We calculate the formation energy and shear modulus of 10 crystals of space group I-4 with PET-MAD-S 1.6, using UPET, and collect the results in the table below.

```
crystal    formation energy (eV/atom)  shear modulus (GPa)
TlCuSn2P4                      −0.061                   33
Ga5Sb4N                        −0.154                   36
SiGe4SnN8                      −0.197                  100
HfSi4C5                        −0.248                  118
MgCdGe2P4                      −0.285                   33
GaIn4As5                       −0.387                   28
Hf2ZnGeP4                      −0.392                   12
Li8PH2N                        −0.486                   18
Cu2HgSiS4                      −0.494                   25
MgCd4S5                        −0.999                   16
```

In most cases a higher shear modulus comes with a higher formation energy. A comparison of HfSi4C5 and TlCuSn2P4 runs against this tendency. HfSi4C5 has the higher shear modulus of the two (118 GPa against 33 GPa), while its formation energy (−0.248 eV/atom) is lower than that of TlCuSn2P4 (−0.061 eV/atom). A further exception appears for Cu2HgSiS4 and Hf2ZnGeP4. Although Cu2HgSiS4 has the higher shear modulus, with 25 GPa against 12 GPa for Hf2ZnGeP4, the calculation gives Cu2HgSiS4 a formation energy of −0.494 eV/atom, which is lower than the −0.392 eV/atom of Hf2ZnGeP4. The formation energy spans from −0.999 eV/atom for MgCd4S5 to −0.061 eV/atom for TlCuSn2P4.